## Calculated minimum direct gaps of crystals that contain silver

In the following table I have gathered the minimum direct gaps of 17 crystals that contain silver, which were obtained from PBE calculations carried out in GPAW. While the other values come from the calculations, the mean atomic mass is fixed by the formula of each crystal.

| crystal | structure | mean atomic mass (u) | minimum direct gap (eV) |
|---|---|---|---|
| YAgO2 | P6_3/mmc | 57.2 | 2.75 |
| K2AlAgCl6 | Fm-3m | 42.6 | 2.16 |
| NaAgH2S2 | Pccm | 32.8 | 1.96 |
| AgAuSe | Cmme | 127.9 | 1.41 |
| AgReS4 | Fd-3m | 70.4 | 1.28 |
| K2Ag2GeSe4 | Fddd | 75.8 | 1.07 |
| CuAg3I4 | P-43m | 111.8 | 1.01 |
| InAgO2 | P6_3/mmc | 63.7 | 0.94 |
| KAgPdBr4 | Pmmm | 81.9 | 0.93 |
| Ag2IBr | C2/m | 105.6 | 0.85 |
| Li3AgB4C4 | P2/m | 18.3 | 0.77 |
| TiAg2WS6 | R3 | 64.0 | 0.64 |
| TlAgSe | Pnma | 130.4 | 0.58 |
| NaAgTe | P4/nmm | 86.2 | 0.41 |
| Cu3AgBr4 | P-43m | 77.3 | 0.39 |
| VAlAg4O6 | F222 | 50.4 | 0.20 |
| Li2AgSb | Cmcm | 60.9 | 0.19 |

Knowing the mean atomic mass of a crystal in this table does not give a clear indication of its minimum direct gap. The two ends of the range of minimum direct gap are YAgO2, with the largest minimum direct gap of 2.75 eV, and Li2AgSb, with the smallest minimum direct gap of 0.19 eV.